The following table gives calculated mean nearest-neighbour distance and surface energy for 9 films with (010) faces. The calculations used PBEsol and were carried out in GPAW.

| crystal | crystal structure | film | mean nearest-neighbour distance (Å) | surface energy (J/m²) |
|---|---|---|---|---|
| NbWO4(010) | Cmmm | 7.0 Å | 1.9419 | 1.149 |
| AlGaS3(010) | C2/m | 7.2 Å | 2.2580 | 0.243 |
| FeCo(010) | Cmmm | 8.0 Å | 2.3868 | 2.639 |
| NaLiS2(010) | C2/m | 6.9 Å | 2.3886 | 0.472 |
| Si2Ge3Pb(010) | Imm2 | 18.4 Å | 2.4639 | 1.052 |
| TaNbAl6(010) | C2/m | 5.7 Å | 2.6959 | 2.194 |
| Y2Al2SiGe(010) | Amm2 | 8.0 Å | 2.7065 | 1.367 |
| Ca2Ge(010) | Pnma | 4.8 Å | 2.8537 | 0.660 |
| CsI3(010) | Pnma | 6.8 Å | 3.1409 | 0.061 |

There is no clear connection here between surface energy and mean nearest-neighbour distance.